**Table of defect formation energy and maximum shift of a host atom for point defects in crystals that contain silicon**

This table holds defect formation energy and maximum shift of a host atom for 14 point defects in crystals that contain silicon, each obtained from SevenNet-l3i5+D3(BJ) calculations run in SevenNet 0.13.0.

| crystal | crystal structure | defect | defect formation energy (eV) | max. shift of a host atom (Å) |
|---|---|---|---|---|
| Si2SnO6 | C2/c | Sn vacancy, cell of 35 atoms | 11.5 | 0.516 |
| Ru2SiGe | P2_1 | C interstitial, cell of 33 atoms | 2.4 | 0.448 |
| SiGeO4 | P-42_1m | O vacancy (next to 1 Ge and 2 Si), cell of 23 atoms | 5.0 | 0.414 |
| Si3Sn3N8 | C2 | N vacancy (site 1 of 4), cell of 27 atoms | 1.4 | 0.347 |
| HfSi2SnO8 | I-4m2 | Si-on-Sn antisite, cell of 48 atoms | −0.3 | 0.336 |
| ZrSiO4 | Imm2 | O vacancy (site 2 of 4), cell of 35 atoms | 5.3 | 0.334 |
| Hf3Si3N8 | R3 | N vacancy (next to 2 Si), cell of 27 atoms | 4.4 | 0.223 |
| SiC | P6_3mc | Si vacancy (site 1 of 2), −1.5% biaxial strain in the (0001) plane, cell of 31 atoms | 6.7 | 0.222 |
| Si4SnC5 | Cm | Cu interstitial, cell of 31 atoms | 3.1 | 0.219 |
| Mg2TiSiO6 | Cm | Mg vacancy (6-fold site), cell of 29 atoms | 7.8 | 0.184 |
| Si2GeN4 | P2_1/m | Cu interstitial, cell of 29 atoms | 2.0 | 0.158 |
| WSi2 | P6_222 | H interstitial, cell of 28 atoms | 1.4 | 0.126 |
| Zr2SiGeO8 | I-4 | Ge-on-Zr antisite (site 2 of 2), cell of 24 atoms | 8.0 | 0.098 |
| CrSi2 | P6_422 | Si-on-Cr antisite, cell of 27 atoms | 3.8 | 0.098 |

The maximum shift of a host atom barely differs between the Si-on-Sn antisite in HfSi2SnO8 (0.336 Å) and the O vacancy in ZrSiO4 (0.334 Å). The defect formation energy does: −0.3 eV against 5.3 eV. In this set, defect formation energy shows no clear dependence on maximum shift of a host atom. Mean maximum shift of a host atom: 0.354 Å for the 4 entries that contain tin, 0.231 Å for the rest. The defects are neutral. Their energies are for atoms exchanged with the pure elements.